I calculated density of states near the Fermi level, volume per atom and density for 15 crystals that contain mercury with PBE, using SIESTA. The results are collected in the table below. The column with the mean atomic mass comes from the formulas, not from the calculations. With PBE, measured volumes are usually slightly exceeded, so the densities here are likely slightly too low.

```
crystal	DOS within 0.2 eV of the Fermi level (states/eV per atom)	volume per atom (Å³)	mean atomic mass (u)	density (g/cm³)
HgTe (CsCl type)	0.785	27.15	164.1	10.0
CdHgS2 (P4/mmm)	0.222	21.37	94.3	7.3
ZnHg2N2 (I4/mmm)	0.232	15.91	98.9	10.3
Hg2PBr (P3m1)	0.243	25.88	128.0	8.2
LiHg (CsCl type)	0.280	17.24	103.8	10.0
LuMgHg2 (Heusler)	0.320	21.13	150.1	11.8
Zn2HgSn (F-43m)	0.376	20.55	112.5	9.1
ZrHgH6 (R-3m)	0.216	8.24	37.2	7.5
NaSrInHg (P4/nmm)	0.588	29.42	106.5	6.0
Hg2TeS (R3m)	0.048	31.75	140.2	7.3
HgSbS2 (R-3m)	0.488	23.47	96.6	6.8
Hg2P3 (C2/m)	0.162	23.62	98.8	6.9
RbHg2 (Imma)	0.494	32.43	162.2	8.3
Cu3HgC (Pm-3m)	0.283	12.84	80.6	10.4
Cd3Hg3P4 (P-42m)	0.253	24.91	106.3	7.1
```

The largest volume per atom in the table belongs to RbHg2 (32.43 Å³), the smallest to ZrHgH6 (8.24 Å³). On the whole, a higher mean atomic mass goes with a larger volume per atom in this table. LuMgHg2 and NaSrInHg are an exception. LuMgHg2 has the higher mean atomic mass (150.1 u against 106.5 u). Yet its volume per atom is smaller, at 21.13 Å³ against 29.42 Å³.